**Crystals of space group P1 that contain sulfur: calculated effective electron mass, effective hole mass and lattice parameter c**

Using the unnamed code with HSE06, we computed the effective electron mass, effective hole mass and lattice parameter c of 7 crystals of space group P1 that contain sulfur, and the table reports the results.

| crystal | electron mass (mₑ) | hole mass (mₑ) | c (Å) |
|---|---|---|---|
| AlGaCu2SeS3 | 0.207 | 0.55 | 6.543 |
| AlInCu2SeS3 | 0.196 | 0.54 | 6.713 |
| ZnGa2CdCu2S6 | 0.188 | 0.51 | 6.686 |
| Zn2HgS3 | 0.188 | 0.56 | 9.681 |
| AlTlCu2SeS3 | 0.172 | 0.39 | 6.767 |
| In4Cu4TeSe3S4 | 0.110 | 0.29 | 8.126 |
| InCuTeS | 0.103 | 0.28 | 8.349 |

The values of the lattice parameter c span a range between AlGaCu2SeS3, at 6.543 Å, and Zn2HgS3, at 9.681 Å. Crystals with a larger lattice parameter c tend to have a smaller effective electron mass, although the trend is not strict. An example that departs from the trend is Zn2HgS3. Its lattice parameter c of 9.681 Å lies above the 8.126 Å of In4Cu4TeSe3S4, yet its effective electron mass is larger: 0.188 mₑ against 0.110 mₑ. The 3 crystals that contain aluminium have a mean lattice parameter c of 6.674 Å, the others one of 8.210 Å. In the series AlGaCu2SeS3 6.543 Å, AlInCu2SeS3 6.713 Å, AlTlCu2SeS3 6.767 Å, only one element changes, moving down a group of the periodic table, and the lattice parameter c rises at each step.